For 9 crystals of three elements, band gaps were calculated with GPAW at the GLLB-SC level, and the results are collected below. Relaxation of the structures had been done with PBEsol before this step. Only the mean atomic mass does not come from the calculations, since it follows directly from the formula.

```
crystal   structure  mean atomic mass (u)  band gap (eV)
Li8GeO6         R-3                    15            7.2
MgZnO2        P-6m2                    30            3.0
SiGe3O8         R-3                    31            3.5
TaVO5          I4mm                    45            1.3
CaZn2P2       P-3m1                    47            1.6
Ga3As2P        Pmm2                    65            1.6
Zn2HgS3        P3m1                    71            1.7
Ge2SnSe3         Cm                    83            0.4
In2CdSe4       Ama2                    94            1.3
```

For band gap, the range runs from 0.4 eV for Ge2SnSe3 up to 7.2 eV for Li8GeO6. Looking across the table, mean atomic mass tends to fall as band gap rises, although the trend is not strict. Against this trend, Zn2HgS3 has a larger band gap than TaVO5 (1.7 eV and 1.3 eV), but its mean atomic mass of 71 u is higher than the 45 u of TaVO5. Taking the 4 crystals that contain oxygen separately, their mean band gap is 3.8 eV, and that of the others 1.3 eV.